Each of the 8 films that contain silicon below was calculated with r2SCAN+D4 in the unnamed code, and the table gives the resulting band gap, surface energy and mean nearest-neighbour distance.

```
crystal,crystal structure,film,band gap (eV),surface energy (J/m²),mean nearest-neighbour distance (Å)
CdSiBi2(110),I-42d,11.5 Å,0.3,0.45,2.7168
SrSi2(001),P4_332,4.9 Å,0.0,0.97,2.6075
Sr3SiO(001),Pnma,3.5 Å,0.3,0.76,2.5733
Cu2SiS3(110),Cmc2_1,16.3 Å,1.5,0.60,2.1519
Al2Ga2SiO8(001),C2/m,22.4 Å,2.4,1.94,1.7714
ThSiO4(100),I4_1/amd,10.7 Å,4.9,1.04,1.7441
Si3N4(0001),P6_3/m,5.8 Å,2.8,3.11,1.6534
SiO2(101),P4_12_12,8.2 Å,6.3,1.27,1.6223
```

On the whole, the surface energy falls as the mean nearest-neighbour distance rises: where the mean nearest-neighbour distance is larger, the surface energy tends to be lower. SrSi2(001) and Cu2SiS3(110) go the other way. Although the mean nearest-neighbour distance of SrSi2(001) is larger (2.6075 Å versus 2.1519 Å), its surface energy of 0.97 J/m² is higher than the 0.60 J/m² found for Cu2SiS3(110). The surface energy is highest for Si3N4(0001) (3.11 J/m²) and lowest for CdSiBi2(110) (0.45 J/m²).